# Computed layer spacing and mean nearest-neighbour distance of sheets that contain gallium

Calculated values (PET-MAD-S 1.6+D3(BJ), UPET) of the layer spacing and mean nearest-neighbour distance are listed for 11 sheets that contain gallium.

| crystal | form | layer spacing (Å) | mean nearest-neighbour distance (Å) |
|---|---|---|---|
| GaIn3Te4 | 2 layers | 8.720 | 2.73 |
| GaInTe2 | turned 180°, Te over a hollow | 8.521 | 2.69 |
| GaTlGe2Te2 | 2 layers | 11.985 | 2.59 |
| GaInSe2 | 3 layers | 8.183 | 2.56 |
| Ga3In3Te2Se4 | 2 layers | 8.364 | 2.55 |
| GaIn2Se3 | 2 layers | 8.270 | 2.52 |
| Ga3Te2Se | 2 layers | 7.550 | 2.50 |
| GaSe | 4 layers | 8.012 | 2.45 |
| Ga2Te2ICl | 4 layers | 7.639 | 2.45 |
| Ga3Se2S | 2 layers | 7.914 | 2.40 |
| GaS | parallel, S over Ga | 7.727 | 2.33 |

Layer spacing and mean nearest-neighbour distance mostly rise together: a larger layer spacing usually means a larger mean nearest-neighbour distance. This does not hold for Ga3Se2S and Ga3Te2Se. The layer spacing of Ga3Se2S, 7.914 Å, exceeds the 7.550 Å of Ga3Te2Se, but the mean nearest-neighbour distance of Ga3Se2S is smaller: 2.40 Å against 2.50 Å. The largest layer spacing belongs to GaTlGe2Te2, at 11.985 Å. The smallest belongs to Ga3Te2Se, at 7.550 Å.